Results: band gaps of crystals that contain bromine

For 9 crystals that contain bromine, we calculated the band gaps with WC in FLEUR, and the results are collected below. The geometries used here come from an earlier relaxation with PBEsol. The mean atomic mass is not a calculated result. It follows directly from the chemical formula. WC tends to give band gaps that are smaller than those measured.

\begin{tabular}{lrrr}
\hline
crystal & structure & mean atomic mass (u) & band gap (eV) \\
\hline
Li4BrCl3 & Pm-3m & 26.8 & 5.9 \\
Na4BrCl3 & Pm-3m & 34.8 & 4.7 \\
Na2BrF & P4/mmm & 36.2 & 4.6 \\
RbBr & rock salt & 82.7 & 4.3 \\
LiBr & CsCl type & 43.4 & 3.0 \\
Cd3Br2Cl2F2 & Fmmm & 67.3 & 2.1 \\
Sr2BrN & R-3m & 67.3 & 1.8 \\
Ca2PBr & R-3m & 47.8 & 1.4 \\
Na2OsBr6 & Fm-3m & 79.5 & 0.0 \\
\hline
\end{tabular}

In this set, Na2OsBr6 has the smallest band gap, at 0.0 eV, and Li4BrCl3 the largest band gap, at 5.9 eV. Crystals with a higher mean atomic mass mostly show a smaller band gap, with some exceptions. This does not hold for RbBr and Ca2PBr. The mean atomic mass of RbBr is higher (82.7 u against 47.8 u), but its band gap of 4.3 eV is larger than the 1.4 eV of Ca2PBr. The 3 crystals that contain chlorine have a mean band gap of 4.2 eV, compared with 2.5 eV for the rest.